**Computed distance to the site's neighbours and maximum gap near the Fermi level for point defects in crystals that contain selenium**

The distance to the site's neighbours and maximum gap near the Fermi level below are computed values. We got them with r2SCAN in GPAW 26.7.0, for 8 point defects in crystals that contain selenium.

\begin{tabular}{lrrrr}
\hline
crystal & crystal structure & defect & mean distance to neighbours (Å) & max. gap near the Fermi level (eV) \\
\hline
ZnCu2GeSe4 & I-42m & 25\% Pb & 2.872 & 0.3 \\
CdSe & wurtzite & 5.56\% Sb & 2.751 & 0.8 \\
Zn3Cd2SeS4 & R3m & Br-doped, cell of 30 atoms & 2.721 & 1.0 \\
LiGa2CuSe4 & I-4 & Sn-doped, cell of 32 atoms & 2.697 & 0.7 \\
Li2Cu2TeSe & P4mm & As-doped, cell of 24 atoms & 2.620 & 1.2 \\
ZnCdSe2 & P3m1 & Al-doped, cell of 32 atoms & 2.472 & 1.1 \\
VCu3Se4 & P-43m & 12.5\% As & 2.372 & 0.8 \\
SnSe2O6 & Pa-3 & Ge-doped, cell of 36 atoms & 1.893 & 3.8 \\
\hline
\end{tabular}

The distance to the site's neighbours and the maximum gap near the Fermi level mostly pull in opposite directions. The crystals with the larger distance to the site's neighbours tend to have the smaller maximum gap near the Fermi level. The trend isn't perfect. Compare As-doped Li2Cu2TeSe with VCu3Se4 with 12.5% As. Distance to the site's neighbours: 2.620 Å and 2.372 Å. Maximum gap near the Fermi level: 1.2 eV and 0.8 eV. So As-doped Li2Cu2TeSe has the larger distance to the site's neighbours, but its maximum gap near the Fermi level is larger. Which crystal has the largest maximum gap near the Fermi level? That's Ge-doped SnSe2O6, at 3.8 eV. The smallest belongs to ZnCu2GeSe4 with 25% Pb, at 0.3 eV. Average the maximum gap near the Fermi level over the 4 crystals that contain copper. You get 0.8 eV. Over the rest, 1.7 eV.